### Table of defect formation energy, maximum shift of a host atom and outward shift of the neighbours for point defects in crystals that contain tellurium

Below are the defect formation energy, maximum shift of a host atom and outward shift of the neighbours of 19 point defects in crystals that contain tellurium. All values were calculated with rev-vdW-DF2 using VASP.

| crystal | crystal structure | defect | defect formation energy (eV) | max. shift of a host atom (Å) | mean outward shift of neighbours (Å) |
|---|---|---|---|---|---|
| PtTeSe | P-3m1 | Te-on-Se antisite, cell of 24 atoms | −0.1 | 0.12 | 0.04 |
| Ga7InTe3Se5 | P3m1 | Te-on-Se antisite (site 1 of 5), cell of 48 atoms | 0.4 | 0.10 | 0.10 |
| WMo3Te8 | Imm2 | W-on-Mo antisite (site 2 of 2), cell of 24 atoms | 0.6 | 0.01 | 0.00 |
| VFeTe4 | P-6m2 | Fe vacancy, cell of 23 atoms | 0.8 | 0.25 | 0.00 |
| GeSb2Te2Se2 | R3m | Ge-on-Se antisite (next to 3 Sb), cell of 28 atoms | 0.8 | 0.33 | −0.16 |
| SnBiSbTe4 | R3m | Bi vacancy, cell of 27 atoms | 1.8 | 0.24 | −0.03 |
| Bi3TeSe2 | P3m1 | Se vacancy (site 3 of 4), cell of 35 atoms | 2.1 | 0.21 | −0.12 |
| Ga2TeSe | P-6m2 | Ga vacancy (next to 1 Ga and 3 Se), cell of 31 atoms | 2.4 | 0.76 | 0.07 |
| Mo2TeSeS2 | P3m1 | Se vacancy (site 2 of 2), cell of 35 atoms | 3.0 | 0.06 | 0.00 |
| NbWTe3S | P3m1 | W-on-Te antisite (site 1 of 3), cell of 24 atoms | 3.0 | 0.13 | −0.12 |
| WMo3Te3Se5 | P3m1 | Se vacancy (site 2 of 5), cell of 35 atoms | 3.2 | 0.16 | −0.14 |
| Mo2TeSe3 | P3m1 | Se vacancy (site 1 of 3), cell of 23 atoms | 3.3 | 0.04 | −0.04 |
| Mo4Te3Se3S2 | P3m1 | S vacancy (site 2 of 2), cell of 35 atoms | 3.6 | 0.16 | 0.08 |
| HfTe2 | CdI2 type | Hf vacancy, −2.4% biaxial strain in the (0001) plane, cell of 26 atoms | 4.0 | 0.04 | −0.03 |
| MoTeS | P-3m1 | Te-on-Mo antisite, +3% biaxial strain in the (0001) plane, cell of 24 atoms | 4.0 | 0.32 | 0.23 |
| W2TeS3 | P3m1 | W-on-Te antisite, cell of 24 atoms | 4.2 | 0.14 | −0.10 |
| MoTeSe | P-6m2 | Se-on-Mo antisite (next to 6 Se), cell of 24 atoms | 4.3 | 0.18 | 0.12 |
| WMoTe2SeS | P3m1 | W-on-Te antisite (site 1 of 4), cell of 36 atoms | 4.4 | 0.20 | −0.20 |
| WTe2 | P6_3/mmc | W-on-Te antisite, cell of 24 atoms | 4.6 | 0.27 | −0.27 |

For this set of crystals, defect formation energy and outward shift of the neighbours vary without any clear connection.

Here the defects carry no charge, and atoms are exchanged with the pure elements in computing their energies.